# Table of lattice parameter a, density of states near the Fermi level and density for crystals of space group Pmn2_1 that contain arsenic

I computed the lattice parameter a, density of states near the Fermi level and density of 7 crystals of space group Pmn2_1 that contain arsenic at the PBEsol level with GPAW 26.7.0, and the table below summarizes the values. The column with the mean atomic mass is determined by the formula of each crystal rather than by the calculations.

```
crystal  a (Å)  mean atomic mass (u)  DOS within 0.2 eV of the Fermi level (states/eV per atom)  density (g/cm³)
CoAsS     3.45                 55.30                                                      0.087              6.4
GaNi2As   3.44                 65.51                                                      0.359              8.2
Zr2SiAs   3.98                 71.36                                                      0.441              6.6
Co2AsP    3.31                 55.94                                                      0.534              7.7
Mo2AsP    3.26                 74.45                                                      0.535              8.2
Ru2AsP    3.20                 77.01                                                      0.587              9.1
Cr2AsP    3.11                 52.47                                                      0.911              6.9
```

There is a general tendency for the density of states near the Fermi level to be lower when the lattice parameter a is larger. For Zr2SiAs and CoAsS, the trend is reversed: Zr2SiAs has the larger lattice parameter a of the two (3.98 Å and 3.45 Å), but the density of states near the Fermi level of Zr2SiAs (0.441 states/eV per atom) is higher than that of CoAsS (0.087 states/eV per atom). Of the crystals in the table, 4 contain phosphorus. Their mean lattice parameter a is 3.22 Å, while that of the others is 3.62 Å. The lattice parameter a ranges from 3.11 Å for Cr2AsP to 3.98 Å for Zr2SiAs.